For this exercise we calculated the formation energy and mean nearest-neighbour distance of 8 crystals that contain tin with PET-MAD-S 1.6, using UPET, and collected the results in the table. Mind that the mean atomic mass was not calculated in the same sense as the other columns: it is fixed by the chemical formula.

```
crystal,structure,formation energy (eV/atom),mean nearest-neighbour distance (Å),mean atomic mass (u)
SnSbF,P-6m2,-0.7260,2.789,86.5
CuAu2Sn3,P6_3/mmc,-0.0872,2.699,135.6
Cs2SnF6,Fm-3m,-3.0141,2.260,55.4
SnPb3F10,Pmmm,-2.5553,2.318,66.4
Si3SnC4,P-43m,0.0314,1.945,31.4
Zn2SnS3,I4/mmm,-0.5254,2.508,57.6
Si6Ge2Sn3C,P3,0.2182,2.257,56.8
CuPdSn2,Pmma,-0.2107,2.692,101.8
```

Of the crystals in the table, SnSbF has the largest mean nearest-neighbour distance, 2.789 Å, and Si3SnC4 has the smallest, 1.945 Å. Compare the mean nearest-neighbour distance with the mean atomic mass: where one is larger, the other is usually higher too. SnSbF and CuAu2Sn3 go against this. The mean nearest-neighbour distance is larger for SnSbF (2.789 Å) than for CuAu2Sn3 (2.699 Å), whereas the mean atomic mass of SnSbF, 86.5 u, is lower than that of CuAu2Sn3, 135.6 u.